The following table gives calculated values for the distance to the site's neighbours and density of states near the Fermi level of 15 point defects in crystals that contain barium. The calculations were carried out in the unnamed code with PBEsol.

\begin{tabular}{lrrrr}
\hline
crystal & crystal structure & defect & mean distance to neighbours (Å) & DOS within 0.4 eV of the Fermi level (states/eV per atom) \\
\hline
Ba7Ga4As9 & Pmmn & La-doped, cell of 40 atoms & 3.22 & 0.084 \\
BaCu2As2 & I4/mmm & Al-doped, cell of 25 atoms & 2.49 & 0.428 \\
BaZnPdSb2 & P4/nmm & P-doped, cell of 30 atoms & 2.49 & 0.295 \\
Ba2RuSnO6 & P4/mmm & Sb-doped, cell of 40 atoms & 1.98 & 0.375 \\
Ba3Al3Ga2 & P6\_3/mmc & Cu-doped, cell of 32 atoms & 2.49 & 0.484 \\
Ba3TiTa2O9 & P-3m1 & N-doped, cell of 45 atoms & 1.98 & 0.216 \\
BaSi2 & CdI2 type & 5.56\% Ta & 2.67 & 0.406 \\
BaRuO3 & R-3m & N-doped, cell of 30 atoms & 1.79 & 0.520 \\
BaMg2Zn2Si3 & P-4m2 & La-doped, cell of 32 atoms & 3.36 & 0.190 \\
BaMn2P2 & I4/mmm & Se-doped, cell of 25 atoms & 2.34 & 0.730 \\
Ba6NO3F2 & C2/m & K-doped, cell of 36 atoms & 2.88 & 0.158 \\
BaMgAgGe2 & I-4m2 & As-doped, cell of 25 atoms & 2.74 & 0.265 \\
BaGa2 & P4/nmm & Sn-doped, cell of 24 atoms & 2.87 & 0.323 \\
Ba3Zn2Au2P4 & P-3m1 & Hg-doped, cell of 44 atoms & 2.64 & 0.193 \\
Ba2MgGa7 & P-4m2 & Ag-doped, cell of 40 atoms & 2.63 & 0.312 \\
\hline
\end{tabular}

Among these crystals, the density of states near the Fermi level is highest for Se-doped BaMn2P2 and lowest for La-doped Ba7Ga4As9, with values of 0.730 states/eV per atom and 0.084 states/eV per atom respectively. When we compare density of states near the Fermi level and distance to the site's neighbours, we find that they tend to move in opposite directions: a higher density of states near the Fermi level mostly goes with a smaller distance to the site's neighbours. The trend does not hold for BaSi2 with 5.56% Ta and N-doped Ba3TiTa2O9. Although the density of states near the Fermi level of BaSi2 with 5.56% Ta is higher (0.406 states/eV per atom compared with 0.216 states/eV per atom), its distance to the site's neighbours of 2.67 Å is larger than the 1.98 Å of N-doped Ba3TiTa2O9.